Using rSCAN as implemented in VASP 6.6.1, the minimum direct gaps of 8 crystals of 5 elements were calculated. The results are shown below. Structural relaxation had been done earlier, with PBE. Unlike the other columns, the mean atomic mass comes from the formula alone and not from the calculations.

| crystal | minimum direct gap (eV) | mean atomic mass (u) |
|---|---|---|
| KNaNbSbO6 (Pmmm) | 2.51 | 37.27 |
| Na2Sr6BiSbO12 (R-3) | 2.58 | 49.75 |
| SrZrHfSnO6 (R3m) | 3.81 | 57.20 |
| Ba6Na2BiSbO12 (R-3) | 2.42 | 63.30 |
| MgZn3TeSe2S (Pm) | 1.04 | 67.26 |
| Al2In2SbAs2P (Pmm2) | 0.80 | 73.27 |
| Na2Pb6BiSbO12 (R-3) | 1.44 | 82.36 |
| Zn3HgTeSe2S (Pm) | 0.20 | 89.29 |

- Among these crystals, SrZrHfSnO6 has the largest minimum direct gap, at 3.81 eV, and Zn3HgTeSe2S the smallest, at 0.20 eV.
- Crystals with a larger minimum direct gap mostly have a lower mean atomic mass.
- SrZrHfSnO6 goes against this trend. Its minimum direct gap is larger than that of KNaNbSbO6, 3.81 eV against 2.51 eV. Yet its mean atomic mass is higher, 57.20 u against 37.27 u.
- Among the 5 crystals that contain oxygen, the minimum direct gap averages 2.55 eV, while the others average 0.68 eV.